## Surface energy and work function for a set of films with (010) faces that contain copper

For 17 films with (010) faces that contain copper, we calculated the surface energy and work function with PBEsol as implemented in VASP 6.6.1.

| crystal | crystal structure | film | surface energy (J/m²) | work function (eV) |
|---|---|---|---|---|
| VCoCu(010) | Imm2 | 3.5 Å | 2.9 | 4.556 |
| NiCu3(010) | C2/m | 5.0 Å | 2.1 | 4.463 |
| Cu2Pt(010) | P2_1/m | 4.0 Å | 2.1 | 4.903 |
| Hf2NiCu(010) | Amm2 | 4.8 Å | 2.1 | 3.811 |
| TiAl3CuPt(010) | Amm2 | 7.4 Å | 2.0 | 4.191 |
| CoCuSi2(010) | Pmc2_1 | 16.9 Å | 1.9 | 4.094 |
| Al2CuRh(010) | C2/m | 7.1 Å | 1.8 | 4.252 |
| Ce2ZnCu3(010) | Cm | 8.8 Å | 1.6 | 3.598 |
| AlCu(010) | P2_1/m | 6.8 Å | 1.5 | 4.215 |
| Al5NiCu2Ag2(010) | Cm | 8.2 Å | 1.4 | 4.700 |
| Al5Cu4Ag(010) | Cm | 8.2 Å | 1.3 | 4.690 |
| Al3Cu(010) | C2/m | 8.3 Å | 1.1 | 4.110 |
| CuPdSn2(010) | Pnnm | 14.1 Å | 1.1 | 4.325 |
| Mg2Cu(010) | Fddd | 8.9 Å | 1.1 | 3.756 |
| CuAg2Sn(010) | Pm | 11.5 Å | 0.8 | 4.551 |
| CuAuSb(010) | Pmm2 | 10.5 Å | 0.8 | 4.621 |
| CuSe2(010) | Pnnm | 15.3 Å | 0.3 | 5.046 |

Across the table, the work function spans from 3.598 eV for Ce2ZnCu3(010) up to 5.046 eV for CuSe2(010). The surface energy does not follow the work function in any clear way here.

With work function values of 4.556 eV and 4.551 eV, VCoCu(010) and CuAg2Sn(010) are close in work function. Their surface energy values, 2.9 J/m² and 0.8 J/m², are clearly apart. A mean work function of 4.647 eV is found for the 3 crystals that contain silver, while the other crystals average 4.282 eV.